Scope: 6 point defects in crystals that contain oxygen. Quantities: substitution energy and gap between filled and empty levels. Method: r2SCAN, run in VASP.

```
crystal  crystal structure                      defect  substitution energy (eV)  gap between filled and empty levels (eV)
BaBiO3                 R-3  Pb-doped, cell of 30 atoms                      0.46                                       0.0
CaSc2O4               Cmcm   Y-doped, cell of 42 atoms                     -0.38                                       0.0
NaHO                P2_1/m  Mg-doped, cell of 24 atoms                     -0.36                                       0.0
CaSO4                 Cmcm   Y-doped, cell of 48 atoms                      2.44                                       0.2
MgMoO4                C2/m  Cu-doped, cell of 24 atoms                      5.38                                       0.8
SiGe3O8               Cmmm  As-doped, cell of 24 atoms                      8.56                                       0.9
```

Most crystals with a larger gap between filled and empty levels also show a higher substitution energy.